This table gathers calculated band gaps for 7 crystals that contain sulfur. The calculations were done in the unnamed plane-wave code with r2SCANh. The mean atomic mass simply follows from each formula and does not come from the calculations.

| crystal | structure | band gap (eV) | mean atomic mass (u) |
|---|---|---|---|
| PtS2 | CdI2 type | 1.44 | 86.40 |
| BaS | CsCl type | 2.50 | 84.70 |
| ZnS | zinc blende | 3.37 | 48.72 |
| Na2S | antifluorite | 3.65 | 26.01 |
| MgS | rock salt | 4.06 | 28.18 |
| MgS | wurtzite | 4.72 | 28.18 |
| MgS | zinc blende | 4.72 | 28.18 |

Taking only the 3 crystals that contain magnesium, we get a mean band gap of 4.50 eV. The other crystals give 2.74 eV. As a rule of thumb for this table, the band gap is smaller in crystals whose mean atomic mass is higher. The tendency does not hold everywhere. Compare MgS (wurtzite) and Na2S: the mean atomic mass is 28.18 u for MgS (wurtzite) and 26.01 u for Na2S, while the band gap is 4.72 eV for MgS (wurtzite) and 3.65 eV for Na2S, so the band gap of MgS (wurtzite) is larger.